VASP calculations at the PBE level gave the Poisson's ratio and refractive index of 19 crystals of four elements shown in the table. The column of mean atomic mass is derived from the formula of each crystal rather than calculated.

```
crystal             mean atomic mass (u)  Poisson's ratio  long-wavelength refractive index
YAl2GaO6 (R3)                      30.86            0.299                               2.0
TaAg2SbO6 (R-3)                    61.44            0.299                               2.4
Ba2CaWO6 (I4/m)                    59.46            0.410                               2.1
Sc2SiGeO7 (Cm)                     27.51            0.318                               1.9
La2AlBiO6 (R-3)                    60.98            0.337                               2.3
SrLi3AlTe4 (P-43m)                 71.76            0.358                               2.4
Ca2ScTaO6 (Pmm2)                   40.21            0.302                               2.1
ScGaBi2O6 (R3)                     62.86            0.312                               2.5
Na3LiBrCl3 (R3m)                   32.77            0.394                               1.5
Cs2Na2TeS (P2_1/m)                 78.58            0.281                               2.0
CsKSnCl6 (F-43m)                   55.94            0.322                               1.7
Na2LiAlF6 (Fm-3m)                  19.39            0.257                               1.4
SiGe3N4O2 (P1)                     33.40            0.213                               2.0
KLaHf2O6 (Fm-3m)                   63.10            0.261                               2.2
LuYV2O8 (I-4)                      41.15            0.321                               2.2
YScInN3 (Imm2)                     48.45            0.258                               3.1
TaSn2BiO6 (R-3)                    72.33            0.290                               2.8
NaLi6BiO6 (R-3m)                   26.40            0.355                               2.0
ScAl2GaO6 (P-3m1)                  26.46            0.282                               2.0
```

Comparing the refractive index with the Poisson's ratio for these crystals gives no clear relation.